Table of net spin moments per atom for crystals of four elements

This table holds calculated net spin moments per atom for 20 crystals of four elements. The calculations used r2SCAN and were run in VASP. The crystal structures used here had been relaxed beforehand with PBE+U. The mean atomic mass in the table is not a result of the calculations. It follows from the formula of each crystal.

```
crystal                net moment per atom (μB)  mean atomic mass (u)
Ca2MnB2O6 (P2_1/c)                         0.00                  23.0
Ca2Cr2BO7 (P-42_1m)                        0.42                  25.6
Ca2Cr2SiO7 (P-42_1m)                       0.50                  27.0
V3MnFeO10 (C2/m)                           0.00                  28.2
KMnFeF6 (C2/c)                             0.00                  29.3
Li2Cr3TeO8 (P6_3mc)                        0.57                  30.4
Mn9ZnCo2O16 (C2)                           0.04                  33.3
KMn2Mo2O10 (C2/m)                          0.47                  33.4
Zn3Cr4CdO12 (Im-3)                         0.40                  35.4
CrCu2GeO5 (P4/nmm)                         0.22                  36.9
ScNi2SbO6 (R3)                             0.00                  38.0
Sr2ScVO5 (Ima2)                            0.22                  39.0
Rb2Cr2O3F2 (Cm)                            0.00                  40.1
Cs2Ti3MnO9 (C2/m)                          0.00                  40.6
NaCr2Ag3O6 (Pc)                            0.33                  45.5
NiAg2Ge2O6 (Fdd2)                          0.18                  46.9
Ba3V2O5F2 (I4/mmm)                         0.00                  52.7
VWBiO6 (C2/m)                              0.22                  60.0
NiGe2Pb2O7 (P2_12_12)                      0.17                  60.9
Cs6FeCoO5 (Cm)                             0.08                  76.3
```

There is no clear trend linking the net spin moment per atom to the mean atomic mass in these results. Crystals that contain chromium (7 of them) average 0.35 μB in net spin moment per atom, while the others average 0.11 μB.